Here are 17 crystals of space group P31m that contain nitrogen with their volume per atom, density and band gap, calculated with PBEsol using VASP.

```
crystal        volume per atom (Å³)  density (g/cm³)  band gap (eV)
Mg3SiGe2P3N3                   16.4             3.23            1.4
Al6As5N                        20.1             3.78            0.7
Al3B3SbP2N3                    12.3             3.82            0.5
Al5GaAs2N4                     14.0             4.06            0.2
Sc3AlIn2N6                     13.8             4.77            1.6
In6P5N                         23.4             5.07            0.0
Sc2Ga3InN6                     13.0             5.30            1.9
Al2Ga3SbAs3N3                  16.9             5.34            0.0
Al2Ga3InSb3N3                  19.6             5.54            0.0
Ga3B2SbAs3N3                   14.7             5.83            0.0
GaSb5As2N4                     19.9             6.16            0.0
AlGa2In3N6                     13.2             6.22            0.6
ZrHf3Ti2C3N3                   11.2             9.86            0.0
TaVCN                           9.9            10.82            0.0
Ta3Nb2VN6                      11.0            10.89            0.0
TaWCN                          10.5            15.40            0.0
Ta4CN                          13.3            15.55            0.0
```

Ta4CN has the highest density in the table, at 15.55 g/cm³, and Mg3SiGe2P3N3 the lowest, at 3.23 g/cm³. There is a tendency for a larger band gap to come with a lower density. Compare AlGa2In3N6 with In6P5N. The band gap of AlGa2In3N6 is larger (0.6 eV against 0.0 eV), and still its density of 6.22 g/cm³ is higher than that of In6P5N, which is 5.07 g/cm³. Sc2Ga3InN6 and Al3B3SbP2N3 are another exception: Sc2Ga3InN6 has the larger band gap (1.9 eV against 0.5 eV), yet its density is higher than that of Al3B3SbP2N3 (5.30 g/cm³ against 3.82 g/cm³).

Band gaps calculated with PBEsol are usually smaller than measured ones.